The table below lists the minimum direct gap, mean nearest-neighbour distance and formation energy of 10 crystals of space group R-3m that contain fluorine, all calculated with PBEsol in GPAW 26.7.0.

| crystal | minimum direct gap (eV) | mean nearest-neighbour distance (Å) | formation energy (eV/atom) |
|---|---|---|---|
| AgHF2 | 1.4 | 1.4710 | -1.249 |
| NaBrF2 | 3.0 | 2.0297 | -1.602 |
| KClF2 | 3.5 | 2.0841 | -1.698 |
| RbBiF4 | 4.6 | 2.3930 | -2.561 |
| KNaF2 | 6.1 | 2.4386 | -2.673 |
| BaZnF4 | 4.4 | 2.2198 | -2.878 |
| CaSnF4 | 3.8 | 2.3782 | -3.042 |
| SrMgF4 | 6.3 | 2.1903 | -3.586 |
| CsYF4 | 7.2 | 2.3321 | -3.683 |
| BaSrF4 | 6.7 | 2.5284 | -3.887 |

The formation energy runs from -3.887 eV/atom for BaSrF4 up to -1.249 eV/atom for AgHF2. Formation energy and minimum direct gap tend to move in opposite directions here. The crystals with a higher formation energy mostly show a smaller minimum direct gap. Compare RbBiF4 and CaSnF4: RbBiF4 has a formation energy of -2.561 eV/atom and CaSnF4 one of -3.042 eV/atom, so RbBiF4 has the higher formation energy. Its minimum direct gap is larger, though: 4.6 eV for RbBiF4, 3.8 eV for CaSnF4.